## Table of density, lattice parameter a, formation energy and density of states near the Fermi level for crystals of space group Pmmm that contain silicon

This entry holds the density, lattice parameter a, formation energy and density of states near the Fermi level of 11 crystals of space group Pmmm that contain silicon, as calculated with PBEsol in Quantum ESPRESSO.

```
crystal     density (g/cm³)  a (Å)  formation energy (eV/atom)  DOS within 0.2 eV of the Fermi level (states/eV per atom)
TiVSi2                 4.82   3.40                       −0.49                                                      0.686
ZrTiV2Si4              5.18   3.53                       −0.45                                                      0.572
Ti3VSi2Ge2             5.68   3.55                       −0.48                                                      0.666
ZrTiTa2Si4             8.16   3.62                       −0.44                                                      0.491
Ti2SiGe                5.49   3.63                       −0.57                                                      0.580
HfTi3Si4               6.07   3.68                       −0.58                                                      0.552
ZrTi3Si4               4.81   3.69                       −0.60                                                      0.569
Hf2TiNbSi4             7.95   3.71                       −0.51                                                      0.523
ZrHfTi2Si4             6.30   3.74                       −0.57                                                      0.537
Hf2SiGe               10.75   3.77                       −0.53                                                      0.448
Zr2SiGe                6.48   3.81                       −0.66                                                      0.436
```

On the whole, the density of states near the Fermi level falls as the lattice parameter a rises: where the lattice parameter a is larger, the density of states near the Fermi level is mostly lower. For ZrTi3Si4 and ZrTiTa2Si4 the order is different: ZrTi3Si4 has the larger lattice parameter a (3.69 Å versus 3.62 Å), while its density of states near the Fermi level (0.569 states/eV per atom) is higher than that of ZrTiTa2Si4 (0.491 states/eV per atom). Down the group the lattice parameter a neither rises nor falls all the way: Ti2SiGe 3.63 Å, Zr2SiGe 3.81 Å, Hf2SiGe 3.77 Å. The largest lattice parameter a in the table belongs to Zr2SiGe (3.81 Å), the smallest to TiVSi2 (3.40 Å).